### Sheets that contain indium, calculated interlayer binding energy and mean nearest-neighbour distance

The table below lists interlayer binding energy and mean nearest-neighbour distance for 7 sheets that contain indium, calculated with PET-MAD-S 1.6+D3(BJ) in UPET 0.3.1.

| crystal | form | binding energy of the two layers (J/m²) | mean nearest-neighbour distance (Å) |
|---|---|---|---|
| GaInS2 | turned 180°, S over Ga | 0.31 | 2.433 |
| GaInSeS | turned 180°, S over Ga | 0.30 | 2.494 |
| InSe | parallel, Se over a hollow | 0.29 | 2.644 |
| GaInSe2 | turned 180°, Se over a hollow | 0.28 | 2.559 |
| InTe | parallel, Te over Te | 0.16 | 2.813 |
| GaInTe2 | turned 180°, Te over Te | 0.15 | 2.683 |
| In2SeS | turned 180°, Se over S | 0.15 | 2.583 |

In most pairs of crystals, the one with the larger mean nearest-neighbour distance has the lower interlayer binding energy. Compare InTe and In2SeS: InTe has the larger mean nearest-neighbour distance (2.813 Å, 2.583 Å), yet its interlayer binding energy of 0.16 J/m² is higher than that of In2SeS, 0.15 J/m².